### Properties of films that contain oxygen: ionisation energy, electron affinity and maximum atomic spin moment

Using the unnamed code, the ionisation energy, electron affinity and maximum atomic spin moment of 6 films that contain oxygen were calculated with r2SCAN+rVV10. The results are tabulated below. All structures had previously been relaxed using r2SCAN.

```
crystal         crystal structure    film  ionisation energy (eV)  electron affinity (eV)  max. spin moment of an atom (μB)
Ba2FeBiO6(110)              Fm-3m   5.8 Å                    5.51                    4.31                               2.2
NbVO4(110)                 I4_1md   7.0 Å                    5.39                    4.93                               1.5
Mg4NiO5(100)                 C2/m  17.1 Å                    4.28                    4.26                               1.7
TaCrO4(110)                I4_1md   7.0 Å                    6.84                    5.10                               2.4
CrIn2TeO8(010)               Cmmm  10.3 Å                    6.67                    6.63                               1.9
NbNiO4(001)                  P2/c   5.0 Å                    7.05                    6.48                               0.8
```

Where the electron affinity is larger, the ionisation energy is usually higher too. An exception is seen for NbVO4(110) and Ba2FeBiO6(110): NbVO4(110) has the larger electron affinity of the two (4.93 eV against 4.31 eV), yet its ionisation energy is lower (5.39 eV against 5.51 eV). The crystals Ba2FeBiO6(110) and Mg4NiO5(100) have nearly the same electron affinity (4.31 eV and 4.26 eV) but clearly different values of ionisation energy (5.51 eV and 4.28 eV).